Calculated maximum atomic spin moment and maximum gap near the Fermi level of gallium vacancies

Calculations with HSE06@PBE in GPAW 26.7.0 yielded the maximum atomic spin moment and maximum gap near the Fermi level of 13 gallium vacancies, which are listed below. Prior to these calculations, the geometries were relaxed with PBE.

| crystal | crystal structure | defect | max. spin moment of an atom (μB) | max. gap near the Fermi level (eV) |
|---|---|---|---|---|
| CsGaS2 | C2/c | Ga vacancy, cell of 31 atoms | 0.20 | 2.801 |
| Ga2SeS | – | Ga vacancy (next to 1 Ga, 2 S and 1 Se), sheet, cell of 35 atoms | 0.17 | 2.304 |
| Al2GaN3 | Cm | Ga vacancy (site 2 of 2), cell of 35 atoms | 0.23 | 2.206 |
| GaAlN2 | P3m1 | Ga vacancy, cell of 35 atoms | 0.23 | 1.878 |
| Ga2S3 | Cc | Ga vacancy (site 1 of 2), cell of 29 atoms | 0.18 | 1.745 |
| Al2GaP3 | Cm | Ga vacancy (site 2 of 2), cell of 23 atoms | 0.20 | 1.591 |
| AlGa5N6 | P31m | Ga vacancy (site 2 of 2), cell of 35 atoms | 0.24 | 1.416 |
| Ga3AlN4 | P-43m | Ga vacancy, cell of 31 atoms | 0.23 | 1.379 |
| AlGa2InO6 | Cm | Ga vacancy (site 2 of 2), cell of 29 atoms | 0.46 | 1.337 |
| AlGa3InN5 | Cm | Ga vacancy (site 3 of 3), cell of 29 atoms | 0.24 | 0.662 |
| GaInN2 | Pmc2_1 | Ga vacancy, cell of 31 atoms | 0.24 | 0.618 |
| Ga3InN4 | Pm | Ga vacancy (site 3 of 3), cell of 31 atoms | 0.23 | 0.612 |
| GaN | wurtzite | Ga vacancy, +4.5% biaxial strain in the (0001) plane, cell of 35 atoms | 0.24 | 0.551 |

For most of the crystals, a larger maximum atomic spin moment goes together with a smaller maximum gap near the Fermi level. One departure from the trend involves the Ga vacancy in AlGa5N6 and the Ga vacancy in Ga3InN4: the Ga vacancy in AlGa5N6 has the larger maximum atomic spin moment of the two (0.24 μB versus 0.23 μB) but the larger maximum gap near the Fermi level (1.416 eV versus 0.612 eV). Separating the 3 crystals that contain sulfur from the others gives mean values of the maximum gap near the Fermi level of 2.283 eV and 1.225 eV, respectively.